## Surface energy, band gap and mean nearest-neighbour distance of films that contain lithium

This screening covered 11 films that contain lithium. Their surface energy, band gap and mean nearest-neighbour distance were computed with r2SCAN in the unnamed plane-wave code and are collected in the table.

```
crystal           crystal structure    film  surface energy (J/m²)  band gap (eV)  mean nearest-neighbour distance (Å)
LiAgCl2(10-10)                 R-3m   5.4 Å                  0.283          2.898                                 2.43
Li2SnF6(10-10)                P-31m   8.7 Å                  0.371          6.513                                 1.94
Li2S(110)              antifluorite  10.1 Å                  0.586          3.967                                 2.41
Li2Mg(100)                     Cmcm  12.2 Å                  0.627          0.000                                 2.87
Li2PtSb(110)                  F-43m  13.5 Å                  0.707          0.000                                 2.64
Li2PdO2(010)                   Immm   7.6 Å                  0.740          1.333                                 1.92
LiAl3(111)               Cu3Au type  16.3 Å                  0.864          0.000                                 2.79
Li2GaAu(110)                  F-43m  10.9 Å                  0.896          0.000                                 2.60
LiSbO3(11-20)                   R-3   7.8 Å                  1.430          2.717                                 1.95
Li2TaSbO6(11-20)                R-3   7.8 Å                  1.616          2.782                                 1.91
LiAlO2(11-20)                  R-3m   8.4 Å                  2.293          4.243                                 1.87
```

Crystals with a larger band gap tend to have a smaller mean nearest-neighbour distance, though not without exceptions. The trend has exceptions. LiAgCl2(10-10) has a larger band gap than Li2PdO2(010) (2.898 eV against 1.333 eV), yet its mean nearest-neighbour distance, 2.43 Å, is larger than that of Li2PdO2(010), 1.92 Å. Li2SnF6(10-10) and Li2TaSbO6(11-20) also go against the tendency: Li2SnF6(10-10) has the larger band gap (6.513 eV against 2.782 eV), yet its mean nearest-neighbour distance is larger than that of Li2TaSbO6(11-20) (1.94 Å against 1.91 Å).